# Volume per atom, transverse speed of sound and band gap computed for a set of crystals of space group C2/m

Below are calculated volume per atom, transverse speed of sound and band gap for 11 crystals of space group C2/m. The method throughout is PBEsol, and the code is VASP.

```
crystal     volume per atom (Å³)  transverse speed of sound (km/s)  band gap (eV)
Li6H5F                     7.949                               6.2          3.696
YScN2                     12.804                               5.1          0.000
Zr4CN3                    12.053                               4.8          0.000
Na3In2CoO6                11.445                               3.4          1.211
Na3ScIn2S6                20.452                               2.9          1.784
Mg2CdC3N6                 11.550                               2.9          2.847
Na3Lu2YS6                 21.470                               2.7          2.098
Mg3As2                    21.018                               2.7          0.828
BaMg2SbAs                 28.955                               2.6          0.802
K2LaScTe4                 34.511                               1.9          0.997
YTlTeS                    28.448                               1.9          1.294
```

The 3 crystals that contain nitrogen have a mean transverse speed of sound of 4.3 km/s. The others average 3.0 km/s. The volume per atom and the transverse speed of sound mostly move in opposite directions here, with a few crystals out of step. For YScN2 and Na3In2CoO6 the rule breaks down. The volume per atom is 12.804 Å³ for YScN2 and 11.445 Å³ for Na3In2CoO6, while the transverse speed of sound is 5.1 km/s for YScN2 and 3.4 km/s for Na3In2CoO6, so the transverse speed of sound of YScN2 is higher.